The table gives density of states near the Fermi level and density for 14 crystals that contain copper, calculated with PBE in the unnamed code. Mean atomic mass is taken from the formula rather than calculated.

```
crystal	mean atomic mass (u)	DOS within 0.2 eV of the Fermi level (states/eV per atom)	density (g/cm³)
Co2CuPd (P4mm)	72	0.89	9.6
CuPt2Mo2 (I4mm)	129	0.59	14.5
Al2Ni3Cu (P-6m2)	49	0.49	6.8
Mg2ZnCuO4 (Amm2)	30	0.47	3.9
Mg2CuGeO4 (R3m)	31	0.43	4.9
CuPdSn8 (C222)	112	0.42	7.5
Cu3SbSe4 (I-42m)	79	0.38	5.6
ZnCu2PbS4 (I-4)	66	0.36	5.1
Al2Cu (I4/mcm)	39	0.35	4.4
Al4Cu3 (C2/m)	43	0.34	5.0
LaCu2Si2 (I4/mmm)	64	0.29	6.2
AlCu3 (Fm-3m)	54	0.28	7.2
Al3Cu5 (P-6m2)	50	0.25	6.0
Cu2GeSe3 (Imm2)	73	0.17	5.4
```

As a rule, though with exceptions, a crystal with a higher mean atomic mass here also has a higher density. Cu3SbSe4 and AlCu3 are an exception. The mean atomic mass of Cu3SbSe4, 79 u, exceeds that of AlCu3, 54 u, yet the density of Cu3SbSe4 is lower: 5.6 g/cm³ against 7.2 g/cm³. Why is Cu3SbSe4 less dense than AlCu3 when its atoms are heavier? They take up more room, at 23.40 Å³ per atom against 12.54 Å³. Density is mean atomic mass over volume per atom, and here the volume wins. ZnCu2PbS4 and Al2Ni3Cu give one more counter-example. With the higher mean atomic mass of the two, 66 u against 49 u, ZnCu2PbS4 still has the lower density: 5.1 g/cm³ against 6.8 g/cm³. Volume per atom explains it. For ZnCu2PbS4 it is 21.32 Å³, for Al2Ni3Cu only 11.97 Å³. Since density is mean atomic mass divided by this volume, ZnCu2PbS4 ends up less dense even with its heavier atoms. At the top of the range in density stands CuPt2Mo2, with 14.5 g/cm³. At the bottom stands Mg2ZnCuO4, with 3.9 g/cm³.